# Crystals of space group R-3m: calculated mean nearest-neighbour distance and density

This table holds the mean nearest-neighbour distance and density that I calculated for 7 crystals of space group R-3m. The calculations were done with PBE+D2 in Quantum ESPRESSO 7.5. The column with the mean atomic mass comes from the formulas, not from the calculations.

| crystal | mean atomic mass (u) | mean nearest-neighbour distance (Å) | density (g/cm³) |
|---|---|---|---|
| GeSnTe2 | 112 | 3.0092 | 6.56 |
| GeSnSe2 | 87 | 2.8421 | 6.09 |
| Sb2Se3 | 96 | 2.8363 | 5.94 |
| GeSnS2 | 64 | 2.7415 | 4.96 |
| NbMo | 94 | 2.7153 | 9.10 |
| MnCl2 | 42 | 2.5308 | 3.07 |
| MgCl2 | 32 | 2.5125 | 2.31 |

The highest density in the table belongs to NbMo (9.10 g/cm³), the lowest to MgCl2 (2.31 g/cm³). Crystals with a higher density mostly have a higher mean atomic mass as well. GeSnSe2 and Sb2Se3 are an exception. GeSnSe2 has the higher density (6.09 g/cm³ against 5.94 g/cm³). Yet its mean atomic mass is lower, at 87 u against 96 u. Down the group, the density grows from one member to the next: GeSnS2 4.96 g/cm³, GeSnSe2 6.09 g/cm³, GeSnTe2 6.56 g/cm³.